**Calculated maximum atomic spin moments for crystals that contain germanium**

This table holds calculated maximum atomic spin moments for 8 crystals that contain germanium. The calculations used revPBE and were run in PySCF 2.15.1. For the structures, I used the result of a relaxation with PBE done before these runs. Mean atomic masses are taken from the formulas and are not calculated results.

\begin{tabular}{lrr}
\hline
crystal & mean atomic mass (u) & max. spin moment of an atom (μB) \\
\hline
Gd3AlGe (Pm-3m) & 114.3 & 7.254 \\
EuPd2Ge2 (P4/nmm) & 102.0 & 6.998 \\
Mn6GePbC2 (P4/mmm) & 63.3 & 2.930 \\
TiSi2GeSn2C2 (P3m1) & 54.8 & 2.102 \\
Mn6GeSnC2 (P4/mmm) & 54.5 & 2.063 \\
TiCoGe (P-62m) & 59.8 & 0.288 \\
Ti3Co3SiGe2 (P-6) & 54.9 & 0.235 \\
Ti3Co3Si2Ge (P-6) & 49.9 & 0.177 \\
\hline
\end{tabular}

The largest maximum atomic spin moment in the table belongs to Gd3AlGe (7.254 μB), the smallest to Ti3Co3Si2Ge (0.177 μB). Where the mean atomic mass is higher, the maximum atomic spin moment is mostly larger too. Against this trend, TiCoGe has a maximum atomic spin moment of 0.288 μB, which is smaller than the 2.102 μB of TiSi2GeSn2C2, although its mean atomic mass of 59.8 u is higher than the 54.8 u of TiSi2GeSn2C2. I found a further exception in Ti3Co3SiGe2 and Mn6GeSnC2. The mean atomic mass of Ti3Co3SiGe2 is higher (54.9 u versus 54.5 u for Mn6GeSnC2), but its maximum atomic spin moment is smaller than that of Mn6GeSnC2 (0.235 μB versus 2.063 μB). The 4 crystals that contain titanium have a mean maximum atomic spin moment of 0.700 μB, the others a mean of 4.811 μB.